### The formation energy, density and volume per atom of crystals that contain vanadium

For 8 crystals that contain vanadium, we collect here the formation energy, density and volume per atom as calculated with OFR2 using VASP.

| crystal | structure | formation energy (eV/atom) | density (g/cm³) | volume per atom (Å³) |
|---|---|---|---|---|
| VCrNi8 | P4/m | −0.089 | 9.0 | 10.542 |
| VRh3 | Cu3Au type | −0.397 | 11.2 | 13.309 |
| VCu | CsCl type | 0.283 | 7.6 | 12.487 |
| V3MoC2 | P-3m1 | −0.484 | 6.8 | 11.132 |
| MgVN2 | P6_3/mmc | −1.191 | 4.7 | 9.037 |
| ZrNb2VN4 | P3m1 | −1.437 | 7.7 | 10.364 |
| V3Ni | Pm-3n | −0.170 | 7.1 | 12.331 |
| VRu3 | Cu3Au type | −0.080 | 11.0 | 13.352 |

Among these crystals, VCu has the highest formation energy at 0.283 eV/atom, while ZrNb2VN4 has the lowest at −1.437 eV/atom. Broadly, crystals with a higher formation energy also tend to have a larger volume per atom. Not every crystal follows this pattern. Compare VCrNi8 and VRh3, whose formation energy values are −0.089 eV/atom and −0.397 eV/atom, respectively. Although the formation energy of VCrNi8 is higher, its volume per atom (10.542 Å³) is smaller than that of VRh3 (13.309 Å³).